## Crystals of space group Pm-3 compared by lattice parameter a and density

Calculated with PET-OMat-S in UPET 0.3.1, the lattice parameter a and density of 11 crystals of space group Pm-3 are collected in the table below. Unlike the other columns, the mean atomic mass is taken from the formula rather than calculated.

```
crystal  a (Å)  mean atomic mass (u)  density (g/cm³)
Ta6GaPb  5.288                 170.3             15.3
CuPtW6   5.001                 170.2             18.1
Lu6CdAu  5.931                 169.9             10.8
Ta6AlGa  5.200                 147.8             14.0
Nb6InSn  5.334                  98.9              8.7
Nb6GaSn  5.265                  93.2              8.5
Nb6AlSn  5.272                  87.9              8.0
AlGaMo6  4.960                  84.1              9.2
V6CoRh   4.716                  58.4              7.4
Cr6InSi  4.670                  56.9              7.4
Mn6FeNi  4.427                  55.5              8.5
```

Density increases at every step of the series Nb6AlSn 8.0 g/cm³, Nb6GaSn 8.5 g/cm³, Nb6InSn 8.7 g/cm³, where a single element moves down its group. Mean atomic mass and density tend to rise together here, with some exceptions. One exception: Nb6GaSn has the higher mean atomic mass (93.2 u against 84.1 u for AlGaMo6), yet its density (8.5 g/cm³) is lower than that of AlGaMo6 (9.2 g/cm³). Compared with AlGaMo6, Nb6GaSn has heavier atoms, yet it is less dense. The larger volume per atom, 18.241 Å³ against 15.253 Å³, accounts for this.